# Results on elastic constant C12 and Debye temperature for crystals that contain phosphorus

This report covers 11 crystals that contain phosphorus. Their elastic constant C12 and Debye temperature were obtained from SevenNet-0 calculations carried out in SevenNet and are given in the following table. The mean atomic mass listed in the table is not a result of the calculations but follows directly from the chemical formula.

```
crystal,structure,mean atomic mass (u),C12 (GPa),elastic Debye temperature (K)
In3SbAsP,P3m1,95,29.50,174.3
Ga4Sb3P,P-43m,84,36.95,196.1
TaNbMoP3,R3,77,117.73,396.1
Cs2TiPCl,P-6m2,76,24.94,142.0
TaMnMoP3,R3,71,116.95,354.1
Ga4As3P,P-43m,67,48.91,286.2
Al2Ga5As6P,R3m,63,45.20,296.6
Hf2Co12P7,P-6,61,184.71,383.7
Al2AsP,P-4m2,40,43.34,410.6
KP2,cubic Laves,34,71.80,378.8
Li3P,Fm-3m,13,33.53,515.1
```

Of the crystals in the table, Li3P has the highest Debye temperature, at 515.1 K, and Cs2TiPCl the lowest, at 142.0 K. The table shows a tendency for the Debye temperature to decrease as the mean atomic mass increases, though not without exceptions. TaNbMoP3 and Al2Ga5As6P form an exception: the higher mean atomic mass belongs to TaNbMoP3 (77 u, compared with 63 u), whereas its Debye temperature (396.1 K) is higher than that of Al2Ga5As6P (296.6 K). TaNbMoP3 and Cs2TiPCl have nearly the same mean atomic mass (77 u and 76 u) but clearly different values of Debye temperature (396.1 K and 142.0 K).